Table of longitudinal speed of sound and Young's modulus for crystals of space group I-4 that contain tellurium

Each row gives one of 14 crystals of space group I-4 that contain tellurium, with the longitudinal speed of sound and Young's modulus calculated with PBEsol in the unnamed plane-wave code.

| crystal | longitudinal speed of sound (km/s) | Young's modulus (GPa) |
|---|---|---|
| InTlTeS4 | 2.576 | 30.11 |
| Tl2CuAgTe4 | 2.977 | 38.45 |
| MnGaInTe4 | 2.980 | 39.54 |
| MgGaInTe4 | 3.028 | 38.40 |
| NaGa2AgTe4 | 3.039 | 22.60 |
| GaCuHg2Te4 | 3.213 | 50.49 |
| LiIn2CuTe4 | 3.215 | 39.30 |
| GaInAg2Te4 | 3.368 | 43.50 |
| CuAgHgSiTe4 | 3.423 | 49.11 |
| BeTeO4 | 3.466 | 40.72 |
| CdCuAgGeTe4 | 3.469 | 46.90 |
| AlGaCuAgTe4 | 3.768 | 55.32 |
| LiAgB2Te4 | 3.808 | 58.27 |
| AlGaCu2Te4 | 4.021 | 68.15 |

The longitudinal speed of sound ranges from 2.576 km/s for InTlTeS4 to 4.021 km/s for AlGaCu2Te4. Where the longitudinal speed of sound is higher, the Young's modulus is usually higher as well. Compared with GaCuHg2Te4, BeTeO4 has the higher longitudinal speed of sound (3.466 km/s against 3.213 km/s) and still the lower Young's modulus (40.72 GPa against 50.49 GPa). For the 5 crystals that contain indium, the mean longitudinal speed of sound comes to 3.033 km/s. For the others it comes to 3.465 km/s.

Whether each of these crystals can be made is not settled by such calculations. Some of them exist only on paper.